### Crystals of space group P6_3/mmc and their formation energy and density of states near the Fermi level

For 14 crystals of space group P6_3/mmc, we calculated the formation energy and density of states near the Fermi level with PBEsol, running VASP 6.6.1. Here is what came out.

| crystal | formation energy (eV/atom) | DOS within 0.2 eV of the Fermi level (states/eV per atom) |
|---|---|---|
| Si2Ge | 0.4269 | 0.450 |
| Ag3P | 0.1434 | 0.190 |
| GaRu2 | 0.0773 | 1.087 |
| CrMo2N | 0.0538 | 1.052 |
| Mg3Ag | −0.1246 | 0.324 |
| TiNb2C | −0.3168 | 1.131 |
| Mo2AlN | −0.3228 | 0.791 |
| ScInCu | −0.3590 | 0.744 |
| TaPd3 | −0.4811 | 0.486 |
| ScAuSn | −0.6589 | 0.833 |
| KCuI3 | −0.7568 | 0.648 |
| Zr2InC | −0.7886 | 0.281 |
| BaNiSe3 | −0.8954 | 0.770 |
| Zr2CO | −1.8651 | 0.255 |

As far as this table goes, the formation energy and the density of states near the Fermi level look unrelated. Averaged over the 3 crystals that contain carbon, the formation energy is −0.9902 eV/atom. The other crystals average −0.2634 eV/atom. The formation energy is highest for Si2Ge and lowest for Zr2CO, with values of 0.4269 eV/atom and −1.8651 eV/atom.